Here we turn to 11 crystals that contain oxygen, whose isotopically pure lattice thermal conductivity at 300 K, longitudinal speed of sound and elastic constant C13 were calculated with PBEsol. All calculations were made in Quantum ESPRESSO 7.5, and the table below sets out the results.

| crystal | structure | lattice thermal conductivity at 300 K, single isotopes (W/(m K)) | longitudinal speed of sound (km/s) | C13 (GPa) |
|---|---|---|---|---|
| Cs2HgO2 | I4/mmm | 1.17 | 2.478 | 21.53 |
| CaLi2GeO4 | I-42m | 6.94 | 6.430 | 64.92 |
| LiGaO2 | I4_1/amd | 8.80 | 7.082 | 93.49 |
| CaMgO2 | R-3m | 15.53 | 8.401 | 67.36 |
| MgCO3 | R-3c | 15.74 | 8.151 | 59.60 |
| LiNbO2 | P6_3/mmc | 21.82 | 7.296 | 44.17 |
| MgZn2O3 | I-4m2 | 33.07 | 6.348 | 123.68 |
| NaCoO2 | R-3m | 36.11 | 7.407 | 79.20 |
| CuRhO2 | R-3m | 65.64 | 5.916 | 171.90 |
| SiO2 | rutile | 81.72 | 11.635 | 186.48 |
| BeO | P4_2/mnm | 214.19 | 11.387 | 117.41 |

Crystals with a higher isotopically pure lattice thermal conductivity at 300 K tend to have a higher elastic constant C13 as well, though the rule is not without exceptions. One departure from the rule is found in LiNbO2, whose isotopically pure lattice thermal conductivity at 300 K of 21.82 W/(m K) is higher than the 8.80 W/(m K) of LiGaO2, while its elastic constant C13 of 44.17 GPa is lower than the 93.49 GPa of LiGaO2. The elastic constant C13 spans a range from 21.53 GPa for Cs2HgO2 up to 186.48 GPa for SiO2.